**Crystals that contain silver compared by longitudinal speed of sound, shear modulus, Poisson's ratio and Debye temperature**

This entry covers 11 crystals that contain silver. Their longitudinal speed of sound, shear modulus, Poisson's ratio and Debye temperature come from r2SCAN calculations run in GPAW.

| crystal | structure | longitudinal speed of sound (km/s) | shear modulus (GPa) | Poisson's ratio | elastic Debye temperature (K) |
|---|---|---|---|---|---|
| Zn2AlAgS4 | I-42m | 5.3 | 28.5 | 0.33 | 326 |
| AgBr | rock salt | 3.0 | 10.1 | 0.40 | 146 |
| TlAgS2 | I-42d | 3.4 | 12.5 | 0.39 | 164 |
| LaAg | CsCl type | 3.3 | 19.1 | 0.34 | 178 |
| GaAgSe2 | P-4m2 | 3.8 | 17.5 | 0.36 | 203 |
| AgAu3 | Cu3Au type | 3.3 | 24.8 | 0.42 | 160 |
| CdAg2SiS4 | I-42m | 4.4 | 16.7 | 0.38 | 230 |
| InCd2AgSe4 | I-42m | 3.6 | 14.2 | 0.37 | 176 |
| GaAgTe2 | P-4m2 | 3.5 | 17.2 | 0.34 | 183 |
| GaAgHg2Se2S2 | Fmm2 | 3.5 | 15.3 | 0.38 | 175 |
| ZnAg | R-3m | 3.9 | 27.0 | 0.38 | 231 |

In general, where the Debye temperature is higher, the longitudinal speed of sound is higher too, with some exceptions. LaAg does not fit this tendency. Its Debye temperature is higher than that of GaAgHg2Se2S2 (178 K against 175 K), yet its longitudinal speed of sound is lower (3.3 km/s against 3.5 km/s). Zn2AlAgS4 has the highest Debye temperature in the table, at 326 K, and AgBr the lowest, at 146 K. Not every crystal here has necessarily been made. Calculations like these cannot tell which ones can be, and some exist only on paper.